The table lists work function and density of states near the Fermi level for 7 films with (001) faces that contain silicon, calculated with AM05 in SIESTA. Prior to these runs, each structure was relaxed with PBEsol.

```
crystal	crystal structure	film	work function (eV)	DOS within 0.2 eV of the Fermi level (states/eV per atom)
WSi2(001)	I4/mmm	15.6 Å	4.416	0.346
Pt4Si2GePb(001)	–	7 Å, Pb at the surface	4.177	0.382
NiSi(001)	Pnma	8.3 Å	4.266	0.430
Ta2WSi6(001)	C222	19.6 Å	3.897	0.494
TiSi2(001)	Fddd	10.6 Å	3.457	0.554
Sr5Si8Ge2(001)	–	8 Å, Ge at the surface	3.257	0.614
MnSi(001)	P2_13	6.7 Å	4.146	0.619
```

Of all entries, MnSi(001) has the highest density of states near the Fermi level, at 0.619 states/eV per atom, and WSi2(001) the lowest, at 0.346 states/eV per atom. Broadly, a crystal with a higher density of states near the Fermi level has a smaller work function. Compared with TiSi2(001), MnSi(001) has a higher density of states near the Fermi level (0.619 states/eV per atom, 0.554 states/eV per atom) and still a larger work function (4.146 eV, 3.457 eV). Although Sr5Si8Ge2(001) and MnSi(001) nearly match in density of states near the Fermi level (0.614 states/eV per atom against 0.619 states/eV per atom), their work functions are clearly apart, 3.257 eV against 4.146 eV.